For 7 crystals of the CsCl type, elastic constant C13 and lattice parameter a were computed at the PBEsol level using VASP 6.6.1 and are summarized in the table.

```json
[
  {"crystal": "YZn", "C13 (GPa)": 36.57, "a (Å)": 3.52},
  {"crystal": "ScPt", "C13 (GPa)": 112.05, "a (Å)": 3.26},
  {"crystal": "AlRh", "C13 (GPa)": 132.62, "a (Å)": 2.97},
  {"crystal": "LuMg", "C13 (GPa)": 14.88, "a (Å)": 3.68},
  {"crystal": "TiOs", "C13 (GPa)": 184.78, "a (Å)": 3.06},
  {"crystal": "YCu", "C13 (GPa)": 50.44, "a (Å)": 3.42},
  {"crystal": "YTl", "C13 (GPa)": 36.49, "a (Å)": 3.73}
]
```

Among the listed crystals, lattice parameter a is largest for YTl (3.73 Å) and smallest for AlRh (2.97 Å). The data show a general trend of lattice parameter a falling with increasing elastic constant C13.

TiOs deviates from this trend: its elastic constant C13 (184.78 GPa) exceeds that of AlRh (132.62 GPa), yet its lattice parameter a (3.06 Å) is larger than that of AlRh (2.97 Å). Mean lattice parameter a: 3.56 Å for the 3 crystals that contain yttrium, 3.24 Å for the rest.